**Calculated mean nearest-neighbour distance, density and formation energy for crystals of 5 elements**

The table below lists mean nearest-neighbour distance, density and formation energy for 10 crystals of 5 elements, calculated with MACE-MPA-0 in MACE 0.3.16.

```
crystal	mean nearest-neighbour distance (Å)	density (g/cm³)	formation energy (eV/atom)
Al2GaIn4BSb8 (Cm)	2.614	5.18	0.004
CsRbY2Cd2N4 (P222)	2.519	4.38	-0.224
YAl2Ga2InAs6 (Cm)	2.513	4.49	-0.422
Al2Ga4SbAs2P3 (Cm)	2.427	4.17	-0.386
ZrHfTi2NbN5 (Imm2)	2.170	8.04	-1.600
Sr3CaTi2Pb2O12 (P-4)	2.115	6.17	-2.541
AlGa3AsPN2 (Cm)	2.092	4.78	-0.378
ZrHfTiNbO8 (I-4)	1.954	6.66	-3.233
Mg2Al2GaInO8 (Pm)	1.943	4.48	-2.578
Zn4Si2GeSnN8 (P1)	1.861	5.49	-0.470
```

Formation energy is highest for Al2GaIn4BSb8 (0.004 eV/atom) and lowest for ZrHfTiNbO8 (-3.233 eV/atom). Mean nearest-neighbour distance and formation energy tend to rise together: where mean nearest-neighbour distance is larger, formation energy is usually higher.

YAl2Ga2InAs6 and AlGa3AsPN2 do not fit this pattern. Mean nearest-neighbour distance is larger for YAl2Ga2InAs6 (2.513 Å against 2.092 Å), while its formation energy is lower (-0.422 eV/atom against -0.378 eV/atom). Of the crystals, 3 contain oxygen. Their formation energy averages -2.784 eV/atom, against -0.497 eV/atom for the remainder.